The data cover 7 crystals of the CdI2 type that contain tellurium. Their maximum zone-centre phonon frequency without LO shift, lattice parameter c and density of states near the Fermi level were computed in SIESTA 5.4.2 at the LDA level.

| crystal | max. phonon at Γ, no LO shift (cm⁻¹) | c (Å) | DOS within 0.2 eV of the Fermi level (states/eV per atom) |
|---|---|---|---|
| PtTe2 | 172 | 5.12 | 0.42 |
| NbTe2 | 260 | 6.62 | 0.67 |
| NiTe2 | 227 | 5.19 | 0.54 |
| ZrTe2 | 224 | 6.51 | 0.32 |
| HfTe2 | 188 | 6.51 | 0.29 |
| VTe2 | 297 | 6.43 | 0.81 |
| TiTe2 | 279 | 6.35 | 0.45 |

As a rule, a higher density of states near the Fermi level comes with a higher maximum zone-centre phonon frequency without LO shift. The trend is clear but not strict. PtTe2 and ZrTe2 form an exception. The density of states near the Fermi level of PtTe2 is 0.42 states/eV per atom, against 0.32 states/eV per atom for ZrTe2. The maximum zone-centre phonon frequency without LO shift of PtTe2 is 172 cm⁻¹, which is lower than the 224 cm⁻¹ of ZrTe2. Among these crystals, the maximum zone-centre phonon frequency without LO shift is highest for VTe2 (297 cm⁻¹). It is lowest for PtTe2 (172 cm⁻¹).